Calculated defect formation energy, maximum shift of a host atom and outward shift of the neighbours of indium vacancies

Calculated values of the defect formation energy, maximum shift of a host atom and outward shift of the neighbours are reported here for 6 indium vacancies. All calculations used LDA as implemented in the unnamed plane-wave code.

```
crystal,crystal structure,defect,defect formation energy (eV),max. shift of a host atom (Å),mean outward shift of neighbours (Å)
Al3GaIn2As6,C2/m,"In vacancy, cell of 35 atoms",1.114,0.5,-0.069
Sc3InN4,Pmmm,"In vacancy, cell of 31 atoms",4.998,0.1,0.070
YInCdO4,R3m,"In vacancy, cell of 27 atoms",8.451,0.4,0.344
Sc3Al3GaIn4BN12,P3,"In vacancy (site 3 of 4), cell of 23 atoms",6.657,0.1,0.013
AlGa2InO6,R3,"In vacancy, cell of 39 atoms",8.722,0.2,0.103
Ga2In3As2P3,Imm2,"In vacancy (site 2 of 3), cell of 29 atoms",3.508,0.4,-0.393
```

In terms of defect formation energy, the In vacancy in AlGa2InO6 (8.722 eV) and the In vacancy in Al3GaIn2As6 (1.114 eV) mark the two ends of the range. As a rule, though not without exception, the crystals with a higher defect formation energy also show a larger outward shift of the neighbours. The tendency does not hold for the In vacancy in Sc3Al3GaIn4BN12 compared with the In vacancy in Sc3InN4. Although the defect formation energy of the In vacancy in Sc3Al3GaIn4BN12 is higher, 6.657 eV as opposed to 4.998 eV, its outward shift of the neighbours of 0.013 Å is smaller than the 0.070 Å of the In vacancy in Sc3InN4.

The defects considered are neutral. Their energies are given for exchange of atoms with the pure elements.